For 7 films that contain arsenic, the following table gives the band gap and electron affinity as calculated with LDA in GPAW with local orbitals. All calculations start from crystal structures relaxed with PBEsol.

```json
[
  {"crystal": "Si15As2N18(0001)", "crystal structure": "–", "film": "7 Å, As at the surface", "band gap (eV)": 1.2, "electron affinity (eV)": 4.18},
  {"crystal": "Ga5Sb3As2(100)", "crystal structure": "–", "film": "8 Å, As at the surface", "band gap (eV)": 0.8, "electron affinity (eV)": 4.01},
  {"crystal": "Ga2SbAs(110)", "crystal structure": "–", "film": "8 Å, Sb at the surface", "band gap (eV)": 0.5, "electron affinity (eV)": 3.97},
  {"crystal": "Ga5Sb3AsN(100)", "crystal structure": "–", "film": "8 Å, N at the surface", "band gap (eV)": 0.8, "electron affinity (eV)": 4.06},
  {"crystal": "Ga2AsP(11-20)", "crystal structure": "R3m", "film": "5.9 Å", "band gap (eV)": 0.2, "electron affinity (eV)": 5.09},
  {"crystal": "Ga5Sb3AsP(100)", "crystal structure": "–", "film": "8 Å, P at the surface", "band gap (eV)": 0.8, "electron affinity (eV)": 4.04},
  {"crystal": "GaAs(110)", "crystal structure": "–", "film": "8 Å, As at the surface", "band gap (eV)": 1.0, "electron affinity (eV)": 4.10}
]
```

For these crystals, the electron affinity and the band gap appear to vary independently of each other.